### Computed band gap, volume per atom and density of selected crystals that contain oxygen

The table below lists the band gap, volume per atom and density of 8 crystals that contain oxygen, as calculated with PBEsol in ABINIT. The mean atomic mass in the table is not a result of the calculations but follows directly from the chemical formula.

<table>
<tr><th>crystal</th><th>band gap (eV)</th><th>volume per atom (Å³)</th><th>mean atomic mass (u)</th><th>density (g/cm³)</th></tr>
<tr><td>GaAuO2 (R-3m)</td><td>0.000</td><td>11.9</td><td>75</td><td>10.384</td></tr>
<tr><td>HfSnO4 (Cmmm)</td><td>2.320</td><td>12.3</td><td>60</td><td>8.132</td></tr>
<tr><td>BaTi2PbO6 (Fm-3m)</td><td>1.849</td><td>12.4</td><td>54</td><td>7.208</td></tr>
<tr><td>In2CO (P-6m2)</td><td>0.000</td><td>15.4</td><td>64</td><td>6.960</td></tr>
<tr><td>FeO (rock salt)</td><td>0.000</td><td>9.5</td><td>36</td><td>6.256</td></tr>
<tr><td>CaMoO3 (cubic perovskite)</td><td>0.000</td><td>12.0</td><td>37</td><td>5.109</td></tr>
<tr><td>BaMoO4 (I4_1/a)</td><td>4.021</td><td>16.6</td><td>50</td><td>4.970</td></tr>
<tr><td>ZrSi2O6 (C2)</td><td>5.231</td><td>15.6</td><td>27</td><td>2.872</td></tr>
</table>

For most pairs of crystals in the table, the one with the larger volume per atom also has the larger band gap. One departure from this pattern concerns In2CO and HfSnO4. The volume per atom of In2CO is larger (15.4 Å³ against 12.3 Å³), while its band gap is smaller (0.000 eV against 2.320 eV). The volume per atom hardly distinguishes In2CO (15.4 Å³) from ZrSi2O6 (15.6 Å³), whereas the band gap does, being 0.000 eV for the former and 5.231 eV for the latter.